### Results for sheets that contain chlorine: energy above the bulk and net spin moment per atom

The table below lists the energy above the bulk and net spin moment per atom of 7 sheets that contain chlorine. All values were calculated with PBE+D3(BJ) in GPAW.

| crystal | form | energy above the bulk (J/m²) | net moment per atom (μB) |
|---|---|---|---|
| Fe2AsCl | 3 layers | 0.4 | 1.18 |
| NiICl | 3 layers | 0.3 | 0.66 |
| V2BrClO2 | 2 layers | 0.3 | 0.67 |
| VBrClO | 3 layers | 0.3 | 0.25 |
| TiRhCl6 | 2 layers | 0.2 | 0.12 |
| Ti2Br3Cl3 | 2 layers | 0.2 | 0.25 |
| Li2ReCl6 | 2 layers | 0.2 | 0.33 |

Of all crystals in the table, Fe2AsCl has the largest net spin moment per atom, at 1.18 μB, and TiRhCl6 the smallest, at 0.12 μB. The energy above the bulk and the net spin moment per atom move mostly in the same direction: a higher energy above the bulk usually goes with a larger net spin moment per atom. Compare VBrClO with Li2ReCl6: although VBrClO has the higher energy above the bulk, 0.3 J/m² as opposed to 0.2 J/m², its net spin moment per atom (0.25 μB) is smaller than that of Li2ReCl6 (0.33 μB).